Calculated gap between filled and empty levels and defect formation energy of germanium interstitials

We report the gap between filled and empty levels and defect formation energy of 10 germanium interstitials, calculated at the r2SCAN level with VASP 6.6.1.

| crystal | crystal structure | defect | gap between filled and empty levels (eV) | defect formation energy (eV) |
|---|---|---|---|---|
| SiGe3O8 | C2 | Ge interstitial, cell of 25 atoms | 3.0 | 2.0 |
| Mg8SiGe3 | Pm-3m | Ge interstitial, cell of 25 atoms | 0.0 | 2.3 |
| Si4Ge5Sn2C | Cm | Ge interstitial, cell of 25 atoms | 0.0 | 3.2 |
| Ba2ZnGe2O7 | P-42_1m | Ge interstitial, cell of 25 atoms | 2.5 | 3.5 |
| MgGeN2 | R3m | Ge interstitial, cell of 29 atoms | 1.4 | 4.3 |
| Si5Ge3 | Amm2 | Ge interstitial, cell of 33 atoms | 0.0 | 4.4 |
| Si5Ge | Imm2 | Ge interstitial, cell of 31 atoms | 0.0 | 4.5 |
| Si2GeN4 | P1 | Ge interstitial, cell of 29 atoms | 1.3 | 5.1 |
| Al2Ga2GeO8 | C2/m | Ge interstitial, cell of 27 atoms | 1.5 | 5.3 |
| Mg2TiGeO6 | R3 | Ge interstitial, cell of 41 atoms | 1.8 | 5.9 |

Within this table, defect formation energy gives little indication of gap between filled and empty levels.